## Longitudinal speed of sound and elastic constant C13 across crystals of space group P-4m2

We ran PET-MAD-S 1.6 calculations in UPET 0.3.1 on 12 crystals of space group P-4m2, and what you see in the table are the resulting longitudinal speed of sound and elastic constant C13.

\begin{tabular}{lrr}
\hline
crystal & longitudinal speed of sound (km/s) & C13 (GPa) \\
\hline
B2PN & 12.31 & 141.17 \\
TiSiC2 & 9.17 & 142.14 \\
MoSiC2 & 7.12 & 169.72 \\
TiSnC2 & 6.48 & 120.16 \\
Al2SbP & 5.63 & 46.36 \\
InBAsP & 5.55 & 67.11 \\
Ga2AsP & 5.21 & 49.36 \\
NaCuSnN2 & 4.54 & 34.67 \\
Al3Ga3Cu2 & 4.44 & 59.42 \\
GaAlSb2 & 4.22 & 38.02 \\
SiGeSn2 & 4.17 & 43.14 \\
Al3Ga3Ag2 & 3.94 & 63.98 \\
\hline
\end{tabular}

Now compare longitudinal speed of sound with elastic constant C13: crystals with a higher longitudinal speed of sound mostly have a higher elastic constant C13 too. Against the trend, NaCuSnN2 has a higher longitudinal speed of sound than Al3Ga3Ag2, 4.54 km/s against 3.94 km/s, and an elastic constant C13 that is lower, 34.67 GPa against 63.98 GPa. Take the 3 crystals that contain carbon. Their mean elastic constant C13 is 144.01 GPa. For the remaining crystals it's 60.36 GPa.